## Minimum optical phonon frequency, bulk modulus and elastic constant C13 of crystals that contain copper

For 12 crystals that contain copper, the minimum optical phonon frequency, bulk modulus and elastic constant C13 were calculated with MACE-MPA-0 using MACE 0.3.16, and the results are given below.

| crystal | structure | min. optical phonon at Γ (cm⁻¹) | bulk modulus (GPa) | C13 (GPa) |
|---|---|---|---|---|
| NiCu3Ir2 | P-3m1 | 52.84 | 202.63 | 120 |
| Co5Cu | P-3m1 | 69.20 | 190.00 | 98 |
| CuRh | WC type | 105.82 | 187.33 | 107 |
| Nb3Co2Cu | P4/mmm | 70.72 | 163.05 | 140 |
| LaCuPO | R-3m | 75.05 | 113.30 | 75 |
| CuAg | R-3m | 89.19 | 103.12 | 68 |
| MgCdCuO3 | P3m1 | 28.22 | 99.76 | 87 |
| Ca2CuSbO4 | P4/mmm | -150.07 | 92.34 | 27 |
| KTiCuN2 | P-4m2 | 81.16 | 74.45 | 28 |
| CuAuSn2 | P-6m2 | 40.79 | 70.45 | 51 |
| CaCu2GeSe4 | I-4 | 45.78 | 48.29 | 43 |
| MgCu2SiS4 | P-3m1 | 11.29 | 45.65 | 35 |

As a tendency, the bulk modulus was higher for crystals with a higher elastic constant C13. Against this tendency, the bulk modulus of CaCu2GeSe4 (48.29 GPa) was lower than that of Ca2CuSbO4 (92.34 GPa), even though its elastic constant C13 was higher (43 GPa against 27 GPa).

A further case was recorded for Nb3Co2Cu and Co5Cu: although the elastic constant C13 of Nb3Co2Cu (140 GPa) was higher than that of Co5Cu (98 GPa), the bulk modulus of Nb3Co2Cu (163.05 GPa) was lower than that of Co5Cu (190.00 GPa). The calculated bulk modulus was highest for NiCu3Ir2 (202.63 GPa) and lowest for MgCu2SiS4 (45.65 GPa). In the phonon table, negative frequencies were used to denote imaginary frequencies. An imaginary frequency indicated that the structure was not stable in the form that was calculated. The calculations did not settle whether every crystal listed can be made. Some are known only on paper.